On the band gap and ionisation energy of films with (11-20) faces

For 8 films with (11-20) faces, the band gap and ionisation energy were calculated with rev-vdW-DF2 using VASP, and the results are gathered in the following table. Structural relaxation had been performed earlier with PBE, and the resulting crystal structures were used as they were.

```json
[
  {"crystal": "Ge2SnTe3(11-20)", "crystal structure": "–", "film": "13 Å, Sn at the surface", "band gap (eV)": 0.16, "ionisation energy (eV)": 4.29},
  {"crystal": "Ge2PbTe3(11-20)", "crystal structure": "–", "film": "13 Å, Pb at the surface", "band gap (eV)": 0.45, "ionisation energy (eV)": 4.34},
  {"crystal": "InAs(11-20)", "crystal structure": "wurtzite", "film": "8.7 Å", "band gap (eV)": 0.89, "ionisation energy (eV)": 5.25},
  {"crystal": "CdPbSeS(11-20)", "crystal structure": "R3m", "film": "10.6 Å", "band gap (eV)": 1.56, "ionisation energy (eV)": 5.40},
  {"crystal": "ZnTe(11-20)", "crystal structure": "wurtzite", "film": "8.7 Å", "band gap (eV)": 1.88, "ionisation energy (eV)": 5.53},
  {"crystal": "ZnCd2Te3(11-20)", "crystal structure": "P3m1", "film": "4.6 Å", "band gap (eV)": 1.89, "ionisation energy (eV)": 5.58},
  {"crystal": "Al5As4P(11-20)", "crystal structure": "R3m", "film": "8.0 Å", "band gap (eV)": 1.21, "ionisation energy (eV)": 5.60},
  {"crystal": "Cd3SeS2(11-20)", "crystal structure": "P3m1", "film": "4.3 Å", "band gap (eV)": 1.91, "ionisation energy (eV)": 6.07}
]
```

The band gap and the ionisation energy broadly move together in this set, so that crystals with a larger band gap mostly show a higher ionisation energy as well. The comparison between ZnTe(11-20) and Al5As4P(11-20) does not fit this picture. The band gap of ZnTe(11-20) is 1.88 eV, larger than the 1.21 eV of Al5As4P(11-20), but the ionisation energy of ZnTe(11-20) is lower, at 5.53 eV compared with 5.60 eV. Taken as a group, the 3 crystals that contain cadmium show a mean ionisation energy of 5.68 eV, compared with 5.00 eV for the others. Of all the crystals listed, Cd3SeS2(11-20) shows the highest ionisation energy (6.07 eV), while the lowest ionisation energy belongs to Ge2SnTe3(11-20) (4.29 eV).